### Table of transverse speed of sound and estimated Vickers hardness for crystals that contain antimony

The following table covers 11 crystals that contain antimony and gives their transverse speed of sound and estimated Vickers hardness as calculated with MACE-MPA-0 in MACE.

```
crystal,transverse speed of sound (km/s),estimated Vickers hardness (GPa)
GaIn4Sb5 (Imm2),1.865,2.9
Ga6Sb2P3N (P3m1),2.013,3.0
InAlSb2 (P3m1),2.040,3.1
Ga3InSb4 (Pmm2),2.082,3.5
AlIn3Sb2P2 (Cmm2),2.162,3.4
In5SbP4 (I-4),2.289,3.8
Al3InSb3As (R3m),2.304,3.6
AlGa5Sb3As3 (P3m1),2.345,4.2
Al3BSb2As2 (Pmm2),2.492,4.0
Al6Sb5As (Cm),2.513,3.9
Al2Ga6SbAs7 (P3m1),2.537,4.6
```

In general, where the transverse speed of sound is higher, the estimated Vickers hardness is higher too. The trend fails for Al6Sb5As against AlGa5Sb3As3: Al6Sb5As leads in transverse speed of sound (2.513 km/s against 2.345 km/s), but its estimated Vickers hardness is lower (3.9 GPa against 4.2 GPa). The 5 crystals that contain arsenic have a mean estimated Vickers hardness of 4.1 GPa, the others 3.3 GPa.